We calculated the outward shift of the neighbours and density of states near the Fermi level of 14 tantalum vacancies with PBEsol. The runs were done in the unnamed plane-wave code. The table below collects the results.

| crystal | crystal structure | defect | mean outward shift of neighbours (Å) | DOS within 0.4 eV of the Fermi level (states/eV per atom) |
|---|---|---|---|---|
| TiTa4Al18W | Cmmm | Ta vacancy (site 2 of 2), cell of 47 atoms | -0.03 | 0.24 |
| HfTa2NbC4 | C2/m | Ta vacancy, cell of 31 atoms | 0.07 | 0.25 |
| TiTaNb2C4 | P2/m | Ta vacancy, cell of 31 atoms | 0.04 | 0.29 |
| TiTaSi4 | F222 | Ta vacancy, cell of 47 atoms | -0.09 | 0.31 |
| Ta2WMoP4 | Amm2 | Ta vacancy (site 1 of 2), cell of 23 atoms | -0.09 | 0.35 |
| Ta2AsP | P-6m2 | Ta vacancy, cell of 35 atoms | -0.02 | 0.37 |
| Ba2NaTa3O9 | P-3m1 | Ta vacancy (site 1 of 2), cell of 29 atoms | 0.15 | 0.42 |
| TaWC | P3m1 | Ta vacancy, cell of 26 atoms | 0.01 | 0.43 |
| TiTaC | Imma | Ta vacancy, cell of 23 atoms | 0.00 | 0.58 |
| Ta4Ru3W | I4/mmm | Ta vacancy, cell of 31 atoms | -0.01 | 0.60 |
| Ta2F | Fmmm | Ta vacancy, cell of 35 atoms | 0.12 | 0.63 |
| TaNbW2 | P2/m | Ta vacancy, cell of 31 atoms | -0.08 | 0.70 |
| Ta4Co3 | P6/mmm | Ta vacancy (15-fold site), cell of 27 atoms | 0.02 | 1.07 |
| TaCo2Ir | P4/mmm | Ta vacancy, cell of 31 atoms | -0.05 | 1.09 |

We separate the 5 crystals that contain tungsten from the rest. Their mean outward shift of the neighbours is -0.04 Å, against 0.03 Å for the others. In this set, the outward shift of the neighbours does not follow the density of states near the Fermi level in any clear way.